This table gives elastic constant C44, elastic constant C12, formation energy and Young's modulus for 8 crystals that contain bismuth. Calculations done in the unnamed code at the PBEsol level.

```
crystal,structure,C44 (GPa),C12 (GPa),formation energy (eV/atom),Young's modulus (GPa)
Pt2Bi3Sb,R-3,46.5,78.59,-0.29,97
Mg4Bi2O,I4/mmm,18.3,27.56,-0.89,67
Al4Bi3Sb,I4mm,19.0,29.92,0.08,40
Li2NbBiO6,P4/m,50.1,115.90,-1.78,186
ThBiTe,P4/nmm,28.0,80.07,-0.94,80
LaNiBi,half-Heusler,28.4,31.10,-0.70,108
MgCuBi,half-Heusler,37.3,46.54,-0.13,85
LiCdBi,P4/nmm,13.1,43.45,-0.23,42
```

Sorting by elastic constant C44 roughly sorts by Young's modulus too. A higher elastic constant C44 mostly goes with a higher Young's modulus. Not all pairs follow. For Pt2Bi3Sb, elastic constant C44 is 46.5 GPa and Young's modulus is 97 GPa. For LaNiBi, elastic constant C44 is 28.4 GPa and Young's modulus is 108 GPa. So the higher elastic constant C44 comes with the lower Young's modulus here.